Calculations with PBE in VASP 6.6.1 supplied the formation energy and net spin moment per atom shown here for 6 crystals that contain indium. Mean atomic mass is not a calculated result but follows from the chemical formula.

```
crystal     structure  mean atomic mass (u)  formation energy (eV/atom)  net moment per atom (μB)
KIn3Cd6Co2     P6/mmm                  98.0                        0.04                       0.1
KIn2Co4        I4/mcm                  72.1                        0.21                       0.7
KIn2Ni4        I4/mcm                  71.9                        0.02                       0.0
Cr3In2Fe3       P-6m2                  69.1                        0.28                       0.8
Mn2AlInCo4       R-3m                  60.9                       −0.14                       1.0
InCo22C6        F-43m                  51.2                        0.10                       0.8
```

Cr3In2Fe3 has the highest formation energy in the table, at 0.28 eV/atom, and Mn2AlInCo4 the lowest, at −0.14 eV/atom. Here, formation energy and mean atomic mass show no consistent connection.